For 9 films that contain magnesium, the surface energy, work function and mean nearest-neighbour distance were calculated with PBE using VASP. The results are collected in the following table.

<table>
<tr><th>crystal</th><th>crystal structure</th><th>film</th><th>surface energy (J/m²)</th><th>work function (eV)</th><th>mean nearest-neighbour distance (Å)</th></tr>
<tr><td>YMg(110)</td><td>CsCl type</td><td>13.4 Å</td><td>1.0</td><td>3.58</td><td>3.2521</td></tr>
<tr><td>Mg2Si(110)</td><td>antifluorite</td><td>6.7 Å</td><td>0.9</td><td>4.07</td><td>2.7173</td></tr>
<tr><td>Mg2Zn(101)</td><td>I4/mmm</td><td>6.2 Å</td><td>0.8</td><td>3.56</td><td>2.8299</td></tr>
<tr><td>Ca6MgAu(100)</td><td>C2/m</td><td>5.9 Å</td><td>0.6</td><td>2.80</td><td>3.1449</td></tr>
<tr><td>MgCd2O3(10-10)</td><td>P-3m1</td><td>8.4 Å</td><td>1.6</td><td>5.11</td><td>2.1426</td></tr>
<tr><td>SrMg(110)</td><td>CsCl type</td><td>17.8 Å</td><td>0.5</td><td>2.81</td><td>3.5430</td></tr>
<tr><td>MgAg2(110)</td><td>C2/m</td><td>8.9 Å</td><td>0.8</td><td>3.80</td><td>2.8322</td></tr>
<tr><td>MgAl4(10-11)</td><td>R-3m</td><td>7.6 Å</td><td>0.8</td><td>3.93</td><td>2.7506</td></tr>
<tr><td>MgPb(110)</td><td>P4/mmm</td><td>7.8 Å</td><td>0.4</td><td>3.86</td><td>3.2189</td></tr>
</table>

Across the table, the work function tends to decrease as the mean nearest-neighbour distance increases, though not in every case. The tendency does not hold for MgPb(110) and Mg2Zn(101): with 3.2189 Å the mean nearest-neighbour distance of MgPb(110) is larger than the 2.8299 Å of Mg2Zn(101), while the work function of MgPb(110), 3.86 eV, is larger than that of Mg2Zn(101), 3.56 eV.

The comparison of YMg(110) with Ca6MgAu(100) gives a further counterexample. Here YMg(110) has the larger mean nearest-neighbour distance (3.2521 Å versus 3.1449 Å), and its work function, at 3.58 eV, is nevertheless larger than the value of 2.80 eV for Ca6MgAu(100). The largest work function in the table belongs to MgCd2O3(10-10) (5.11 eV), the smallest to Ca6MgAu(100) (2.80 eV).